Calculated values of elastic constant C33, volume per atom and elastic constant C13 for crystals that contain lithium

The following table gives calculated values of the elastic constant C33, volume per atom and elastic constant C13 for 13 crystals that contain lithium. All calculations were carried out with PET-OMat-S in UPET.

```
crystal       structure  C33 (GPa)  volume per atom (Å³)  C13 (GPa)
Li2GeN2          I4/mmm      139.7                 14.88         33
Li5BrCl4         I4/mmm       47.2                 17.85         20
LiYGe            P6_3mc      109.8                 20.10         32
LiFe3Co3Ge4         R3m      265.9                 12.59         68
NaLi2ZrCuSe4      P-42m       55.5                 26.71         15
LiAgSi2B2         P-3m1      103.2                 13.68         16
Li3Mg5             P3m1       49.4                 21.60         10
LiSbTe2             R3m       17.1                 37.04         10
Li2TaZnO4         P-6m2      174.3                 11.38         59
LiAgSnSb2         P-4m2       39.8                 28.44         31
NaLiIn2Te2        P-3m1       59.8                 29.73          5
Li3As          P6_3/mmc       96.7                 16.08          1
LiTaNCl           P-6m2      109.7                 13.44         10
```

Where the elastic constant C33 was higher, the volume per atom was mostly smaller. This did not hold for NaLiIn2Te2 and Li5BrCl4. The elastic constant C33 of NaLiIn2Te2 was higher (59.8 GPa against 47.2 GPa), while its volume per atom was larger (29.73 Å³ against 17.85 Å³). The largest volume per atom in the table was that of LiSbTe2, 37.04 Å³, and the smallest was that of Li2TaZnO4, 11.38 Å³.